I used VASP with PBEsol to calculate the volume per atom and density of 15 elemental crystals, and the table lists the results.

```
crystal        volume per atom (Å³)  density (g/cm³)
B (Pm-3n)                       6.1              2.9
Ta (hcp)                       18.1             16.6
Rb (R-3m)                      88.4              1.6
Cu (Cmcm)                      11.9              8.9
Mo (C2/m)                      15.3             10.4
Ge (Cmcm)                      18.4              6.6
H (hcp)                        12.8              0.1
Te (P3_221)                    32.0              6.6
Cl (Cmce)                      27.0              2.2
H (Cmce)                       13.9              0.1
Ca (P6_3/mmc)                  40.6              1.6
W (P3_121)                     15.8             19.4
Te (Pm-3n)                     27.4              7.7
Ag (hcp)                       16.7             10.8
Cs (hcp)                      108.8              2.0
```

Sorting the crystals by density does not bring their volumes per atom into any recognizable pattern. Density is the mean atomic mass divided by the volume per atom. When mass is given in u and volume in Å³, the quotient times 1.6605 yields g/cm³.